**Calculated values of maximum instantaneous d-shell moment and maximum lasting d-shell moment for crystals of three elements**

The following table reports calculated maximum instantaneous d-shell moment and maximum lasting d-shell moment for 19 crystals of three elements, obtained with PBEsol+DMFT in w2dynamics 1.1.5 on the bands of Quantum ESPRESSO 7.5. Structural relaxation had been carried out separately with rVV10 before the properties were computed. The calculations assume a paramagnet at 600 K. Unlike the other columns, the mean atomic mass does not result from the calculations and is obtained from the formula alone.

```
crystal   structure  max. instantaneous moment of a d shell (μB)  mean atomic mass (u)  max. lasting moment of a d shell (μB)
MnGa2S4       P-3m1                                          4.6                  46.1                                  4.526
CrGa2S4       P-3m1                                          4.0                  45.7                                  3.877
VCrTe4        P-3m1                                          3.4                 102.2                                  3.188
ZnCoSe2       P-4m2                                          2.9                  70.6                                  2.827
ZnCoTe2       P-4m2                                          2.9                  94.9                                  2.821
ZnCoS2        P-4m2                                          2.8                  47.1                                  2.798
Pt2MoS6        C2/m                                          2.2                  75.4                                  1.530
VPt2S6         C2/m                                          1.9                  70.4                                  1.111
HfVSe4        P-3m1                                          2.0                  90.9                                  1.098
VSnS4         P-3m1                                          1.9                  49.6                                  0.955
ZrVS4         P-3m1                                          1.9                  45.1                                  0.926
HfVS4         P-3m1                                          1.9                  59.6                                  0.887
CrCo2S4       P-42m                                          1.9                  42.6                                  0.665
TiVS4         P-3m1                                          1.9                  37.8                                  0.628
NbPt2S6        C2/m                                          1.7                  75.0                                  0.481
Ti3Te5Se         R3                                          1.5                  95.6                                  0.107
Ga2CuS4       P-3m1                                          0.5                  47.3                                  0.079
Mo3Te5Se         R3                                          1.8                 111.6                                  0.071
CrCu2S4       P-42m                                          1.9                  43.9                                  0.065
```

For the majority of entries, a crystal whose maximum instantaneous d-shell moment is larger than that of another also has a larger maximum lasting d-shell moment. For CrCu2S4 and NbPt2S6 the trend is reversed: CrCu2S4 has the larger maximum instantaneous d-shell moment of the two (1.9 μB against 1.7 μB), while its maximum lasting d-shell moment is smaller (0.065 μB against 0.481 μB). The 3 crystals that contain gallium have a mean maximum lasting d-shell moment of 2.827 μB, compared with 1.260 μB for the remaining crystals. Values of the maximum lasting d-shell moment span the interval between 0.065 μB, found for CrCu2S4, and 4.526 μB, found for MnGa2S4. The steps down the group in the series ZnCoS2 2.798 μB, ZnCoSe2 2.827 μB, ZnCoTe2 2.821 μB do not produce a uniform change in the maximum lasting d-shell moment.